This table covers 16 point defects in crystals that contain lanthanum. For each of them it gives the distance to the site's neighbours, maximum atomic spin moment and maximum gap near the Fermi level. The values come from PBE calculations run in VASP.

| crystal | crystal structure | defect | mean distance to neighbours (Å) | max. spin moment of an atom (μB) | max. gap near the Fermi level (eV) |
|---|---|---|---|---|---|
| La2O3 | P-3m1 | Gd-doped, cell of 30 atoms | 2.47 | 6.77 | 3.384 |
| LaGdSO2 | P3m1 | 16.7% F | 2.51 | 6.62 | 2.748 |
| Sr2LaFeO6 | R-3 | Na-doped, cell of 30 atoms | 2.55 | 2.41 | 0.586 |
| LaYTa2O8 | P2 | 6.25% Cl | 2.42 | 0.55 | 3.193 |
| LaScSi2O7 | C2 | 4.76% N | 1.72 | 0.53 | 2.811 |
| Ba2LaTaO6 | R-3 | 16.7% N | 2.06 | 0.51 | 2.159 |
| LaCl3 | P6_3/m | Se-doped, cell of 24 atoms | 3.35 | 0.47 | 2.058 |
| La5YO9 | R3 | N-doped, cell of 30 atoms | 2.42 | 0.43 | 3.217 |
| LaHO | P4/nmm | 6.25% N | 2.47 | 0.43 | 1.975 |
| LaYAl2O6 | R32 | Sn-doped, cell of 40 atoms | 2.16 | 0.31 | 3.026 |
| LaY5O9 | Cm | 20% Sr | 2.59 | 0.28 | 3.819 |
| CsLaS2 | R-3m | Sb-doped, cell of 28 atoms | 3.25 | 0.26 | 1.424 |
| La3AgSiS7 | P6_3 | 3.57% P | 2.18 | 0.24 | 1.685 |
| BaLaGaO4 | P2_12_12_1 | Ge-doped, cell of 28 atoms | 1.92 | 0.22 | 2.095 |
| LaTaSi2O8 | I-4m2 | In-doped, cell of 36 atoms | 2.11 | 0.16 | 2.145 |
| LaNbO4 | I4_1/a | Ba-doped, cell of 24 atoms | 2.69 | 0.08 | 4.124 |

Se-doped LaCl3 has the largest distance to the site's neighbours of the table, 3.35 Å. LaScSi2O7 with 4.76% N has the smallest, 1.72 Å. The maximum atomic spin moment and the distance to the site's neighbours show no clear relation in this table. Split the table into the 13 crystals that contain oxygen and the others. The mean distance to the site's neighbours is 2.31 Å in the first group. It is 2.93 Å in the second.